For 8 films that contain oxygen, the net spin moment per atom and density of states near the Fermi level were calculated with SIESTA at the AM05 level. The results are given in the table. The crystal structures had been relaxed beforehand with PBE.

| crystal | crystal structure | film | net moment per atom (μB) | DOS within 0.2 eV of the Fermi level (states/eV per atom) |
|---|---|---|---|---|
| Cu3SeO2(101) | – | 8 Å, Se at the surface | 0.039 | 0.503 |
| Cu3SO2(101) | – | 8 Å, S at the surface | 0.043 | 0.489 |
| TiVO4(100) | Cmmm | 9.8 Å | 0.165 | 0.362 |
| MoGeO4(010) | Cmmm | 13.4 Å | 0.174 | 0.508 |
| V2SO3(100) | – | 9 Å, S at the surface | 0.321 | 0.428 |
| VO2(100) | – | 9 Å, O at the surface | 0.330 | 0.429 |
| V2SeO3(100) | – | 9 Å, Se at the surface | 0.346 | 0.462 |
| V2O3(0001) | R-3c | 4.8 Å | 0.793 | 0.685 |

From the values obtained, no clear connection between the density of states near the Fermi level and the net spin moment per atom is found. Averaged over the 5 crystals that contain vanadium, the net spin moment per atom is 0.391 μB. For the remaining crystals, the average is 0.085 μB.